**Minimum direct gap and effective electron mass across a set of crystals that contain antimony**

Below are the minimum direct gap and effective electron mass of 9 crystals that contain antimony. All values come from calculations with r2SCAN+D3(BJ) in VASP 6.6.1. Relaxation of the crystal structures had been done beforehand with PBEsol.

| crystal | structure | minimum direct gap (eV) | electron mass (mₑ) |
|---|---|---|---|
| AlIn4Sb5 | R3m | 0.407 | 0.028 |
| AlInSbP | P3m1 | 0.447 | 0.106 |
| AlGa4Sb5 | I-4 | 0.774 | 0.044 |
| Al5Sb4As | R3m | 0.801 | 0.155 |
| GaAlSb2 | Pmc2_1 | 0.813 | 0.149 |
| Al2GaSb2As | Imm2 | 0.982 | 0.170 |
| Mg4SbNCl2 | I-4m2 | 1.253 | 0.225 |
| Al3Sb2As | I-4m2 | 1.332 | 0.198 |
| SbF3 | Pnma | 5.373 | 2.931 |

Among these crystals, SbF3 has the largest minimum direct gap, at 5.373 eV, while AlIn4Sb5 has the smallest, at 0.407 eV. In general, a larger effective electron mass goes with a larger minimum direct gap in this table. Compare AlInSbP and AlGa4Sb5. Although the effective electron mass of AlInSbP is larger (0.106 mₑ against 0.044 mₑ), its minimum direct gap (0.447 eV) is smaller than the 0.774 eV of AlGa4Sb5. It remains open from calculations of this kind whether all these crystals can be made, since some exist only on paper.